This table gives calculated values of the electron affinity and surface energy for 15 films that contain oxygen. The calculations used r2SCAN as implemented in VASP.

```
crystal	crystal structure	film	electron affinity (eV)	surface energy (J/m²)
SnO2(001)	Fd-3m	11.2 Å	4.9	1.046
InHO2(100)	Pmn2_1	8.3 Å	4.4	1.442
Mg4NiO5(100)	C2/m	17.1 Å	4.3	3.473
AlInO3(10-10)	P6_3/mmc	5.7 Å	4.1	1.017
Al3GaO6(11-20)	R-3	9.8 Å	4.0	1.741
ZnSiO3(11-20)	R3m	9.4 Å	3.7	-0.056
HfTiO4(010)	P2_12_12	5.1 Å	3.7	1.314
Bi2TeO2(101)	I4/mmm	3.8 Å	3.6	0.391
ZrGeO4(001)	I4_1/a	7.9 Å	3.3	1.138
YCrO3(001)	Pnma	7.8 Å	3.3	1.804
ScInO3(0001)	R-3	9.6 Å	3.1	1.358
BaCeO3(001)	Pnma	12.4 Å	3.0	0.928
CaLi2SiO4(100)	I-42m	5.0 Å	2.8	1.117
Sr2PdO3(001)	Immm	19.1 Å	2.4	0.726
LuOF(0001)	R-3m	12.4 Å	1.7	1.197
```

The highest surface energy in the table belongs to Mg4NiO5(100) (3.473 J/m²), the lowest to ZnSiO3(11-20) (-0.056 J/m²). Knowing the electron affinity of a crystal in this table says little about its surface energy.